We calculated the longitudinal speed of sound, density and maximum zone-centre phonon frequency without LO shift of 10 crystals of space group Amm2 with PET-OMat-S, using UPET, and the results are listed below. We list the mean atomic mass for reference. It is obtained from the formula alone.

```
crystal	mean atomic mass (u)	longitudinal speed of sound (km/s)	density (g/cm³)	max. phonon at Γ, no LO shift (cm⁻¹)
NiCu2Ag3Sn2	93.4	3.618	9.3	182.02
MnFe2Ni2Pd3	75.4	5.050	9.3	245.42
MgZnCd2Te4	103.1	3.308	5.0	246.45
Co4Ru2WMo	89.7	5.998	12.0	266.89
Fe6CoNi	56.6	5.668	8.2	296.19
ZrWSi2Ge2	79.4	5.621	8.3	303.41
Na6SbPTe8	82.0	2.369	4.3	323.74
FeCoB	41.9	7.045	7.8	532.22
VMoB2	42.1	8.753	7.2	708.39
YIrC2	76.3	5.376	9.3	1303.18
```

Among these crystals, VMoB2 has the highest longitudinal speed of sound (8.753 km/s) and Na6SbPTe8 the lowest (2.369 km/s). If you compare pairs of crystals, the one with the higher longitudinal speed of sound mostly has the lower mean atomic mass. Not every pair follows this. For Co4Ru2WMo the longitudinal speed of sound is 5.998 km/s and the mean atomic mass is 89.7 u. For MnFe2Ni2Pd3 they are 5.050 km/s and 75.4 u. So the higher longitudinal speed of sound here comes with the higher mean atomic mass. Keep in mind that not every crystal listed here has necessarily been made. Some are known only from calculations, and these calculations cannot show whether they can be made.